We calculated the change in volume per atom and distance to the site's neighbours of 14 point defects in crystals that contain ruthenium with PET-OMAD-S, using UPET 0.3.1, and collected the results in the table below.

```
crystal   crystal structure                                             defect  change in volume (%)  mean distance to neighbours (Å)
ScRu2              P6_3/mmc                                           8.33% Hf                  0.01                             3.03
ZrRuP                  Pnma                                              25% O                 -0.69                             2.65
RuWO5                  Amm2                                              20% N                 -0.12                             1.89
Ru2B3              P6_3/mmc                                            5.56% C                 -0.45                             1.77
Ru4AsP                 P4mm                         Zn-doped, cell of 24 atoms                 -0.42                             2.59
PtRu3                  Pmm2                                           12.5% Zn                 -0.39                             2.68
RuP3                    P-1                         Te-doped, cell of 48 atoms                  1.81                             2.46
RuO2               P4_2/mnm                         Ir-doped, cell of 24 atoms                  0.28                             1.97
RuAs2                  Pnnm                         Si-doped, cell of 24 atoms                 -0.59                             2.44
YAlRu3Si              P-6m2                         Ti-doped, cell of 36 atoms                 -1.10                             3.25
TiRu              CsCl type                                              25% W                  1.25                             2.65
ZrRuAs                P-62m                         Hf-doped, cell of 27 atoms                 -0.17                             3.04
PtRu                 P4/mmm  6.25% Pd, −1.6% biaxial strain in the (001) plane                 -0.04                             2.70
Al2RhRu              P4/mmm                                           12.5% Au                  0.82                             2.65
```

We found no systematic connection between the distance to the site's neighbours and the change in volume per atom here. The change in volume per atom of Te-doped RuP3 (1.81 %) and that of Si-doped RuAs2 (-0.59 %) differed clearly, although their distance to the site's neighbours was nearly the same, at 2.46 Å and 2.44 Å.